Notes on density of states near the Fermi level, maximum shift of a host atom and outward shift of the neighbours in point defects in crystals that contain oxygen

For each of 13 point defects in crystals that contain oxygen, the density of states near the Fermi level, maximum shift of a host atom and outward shift of the neighbours were calculated with PBEsol, using the unnamed plane-wave code, and are entered in the table.

| crystal | crystal structure | defect | DOS within 0.4 eV of the Fermi level (states/eV per atom) | max. shift of a host atom (Å) | mean outward shift of neighbours (Å) |
|---|---|---|---|---|---|
| Zr4O | R-3 | O vacancy (site 1 of 2), cell of 29 atoms | 0.74 | 0.040 | 0.0 |
| TiO | C2/m | O vacancy (site 1 of 3), cell of 29 atoms | 0.49 | 0.069 | 0.0 |
| BaNb2PbO6 | P4/mmm | Pb vacancy, cell of 39 atoms | 0.24 | 0.070 | 0.1 |
| Cr2FeO4 | spinel | Fe vacancy, cell of 27 atoms | 0.39 | 0.094 | 0.1 |
| TiFeO3 | R-3 | Fe vacancy, cell of 39 atoms | 0.36 | 0.151 | 0.1 |
| WSnO4 | I4_1md | Sn vacancy, cell of 23 atoms | 0.30 | 0.173 | 0.1 |
| CaMn2Si4O12 | C2 | O vacancy (site 3 of 6), cell of 37 atoms | 0.10 | 0.208 | -0.2 |
| IrWO5 | Amm2 | O vacancy (next to 2 Ir and 1 W), cell of 27 atoms | 0.30 | 0.249 | -0.2 |
| TiIr2WO8 | Immm | Ir vacancy, cell of 23 atoms | 0.37 | 0.252 | 0.2 |
| NbVO4 | P2_1 | O vacancy (site 3 of 4), cell of 35 atoms | 0.46 | 0.337 | 0.2 |
| LiNiSO | P3m1 | O vacancy, cell of 35 atoms | 0.51 | 0.394 | 0.2 |
| CaFeSO | P6_3mc | S vacancy, cell of 31 atoms | 0.51 | 0.650 | -0.6 |
| Ag2P2O7 | C2/m | O vacancy (site 3 of 3), cell of 32 atoms | 0.30 | 1.165 | -0.4 |

The highest density of states near the Fermi level in the table is that of the O vacancy in Zr4O (0.74 states/eV per atom), the lowest that of the O vacancy in CaMn2Si4O12 (0.10 states/eV per atom). Between the density of states near the Fermi level and the outward shift of the neighbours there is no clear connection in this set.